# Mean nearest-neighbour distance, electron affinity and ionisation energy of films that contain antimony from calculation

For this numerical experiment the mean nearest-neighbour distance, electron affinity and ionisation energy of 6 films that contain antimony were calculated with PBE, using VASP, and the results are collected in the following table.

```json
[
  {"crystal": "Al3Ga2Sb5(11-20)", "crystal structure": "R3m", "film": "6.6 Å", "mean nearest-neighbour distance (Å)": 2.69, "electron affinity (eV)": 4.70, "ionisation energy (eV)": 4.77},
  {"crystal": "Al2Ga3Sb5(11-20)", "crystal structure": "R3m", "film": "4.4 Å", "mean nearest-neighbour distance (Å)": 2.65, "electron affinity (eV)": 3.83, "ionisation energy (eV)": 4.94},
  {"crystal": "Al2SbAs(11-20)", "crystal structure": "P3m1", "film": "4.2 Å", "mean nearest-neighbour distance (Å)": 2.48, "electron affinity (eV)": 3.74, "ionisation energy (eV)": 5.43},
  {"crystal": "AlGaSbAs(11-20)", "crystal structure": "R3m", "film": "4.2 Å", "mean nearest-neighbour distance (Å)": 2.49, "electron affinity (eV)": 3.74, "ionisation energy (eV)": 5.18},
  {"crystal": "GaIn2SbAs2(11-20)", "crystal structure": "P3m1", "film": "4.4 Å", "mean nearest-neighbour distance (Å)": 2.58, "electron affinity (eV)": 3.73, "ionisation energy (eV)": 5.07},
  {"crystal": "Al3Ga2SbAs4(11-20)", "crystal structure": "R3m", "film": "4.1 Å", "mean nearest-neighbour distance (Å)": 2.45, "electron affinity (eV)": 3.68, "ionisation energy (eV)": 5.36}
]
```

The mean nearest-neighbour distance and the electron affinity broadly rise together: crystals whose mean nearest-neighbour distance is larger usually also have a larger electron affinity. One pair that departs from this trend is GaIn2SbAs2(11-20) and Al2SbAs(11-20). Although the mean nearest-neighbour distance of GaIn2SbAs2(11-20) is larger (2.58 Å compared with 2.48 Å), its electron affinity of 3.73 eV is smaller than the 3.74 eV found for Al2SbAs(11-20). The electron affinity spans a range from 3.68 eV for Al3Ga2SbAs4(11-20) up to 4.70 eV for Al3Ga2Sb5(11-20).